# Crystals of three elements: minimum direct gaps

This section collects minimum direct gaps for 9 crystals of three elements. The values are results of revPBE+D3 calculations carried out with GPAW. These calculations start from structures that had previously been relaxed with PBEsol. Note on the table: the mean atomic mass follows from the formula and is not an output of the calculations.

```
crystal   structure  minimum direct gap (eV)  mean atomic mass (u)
Ga5InAs6       Pmm2                     0.34                 76.08
Si2SnO6          C2                     3.70                 30.10
Zn2PI          P3m1                     0.87                 72.16
Al2GaSb3       Imm2                     1.06                 81.49
Ga5BAs6        Pmm2                     0.63                 67.41
Al5InSb6       P3m1                     0.97                 81.69
SnSiO4         P2_1                     2.74                 35.13
SiGeO4         P2_1                     4.35                 27.45
Ge2SnO6          C2                     2.88                 40.00
```

- Among these crystals, SiGeO4 has the largest minimum direct gap (4.35 eV), while Ga5InAs6 has the smallest (0.34 eV).
- The minimum direct gap and the mean atomic mass tend to move in opposite directions: a larger minimum direct gap usually comes with a lower mean atomic mass.
- An exception is found in Al2GaSb3 and Ga5BAs6. The minimum direct gap is 1.06 eV for Al2GaSb3 and 0.63 eV for Ga5BAs6, so Al2GaSb3 has the larger minimum direct gap, while its mean atomic mass, 81.49 u, is higher than that of Ga5BAs6, 67.41 u.
- The mean minimum direct gap is 0.77 eV for the crystals outside the group of 4 that contain oxygen, and 3.42 eV within that group.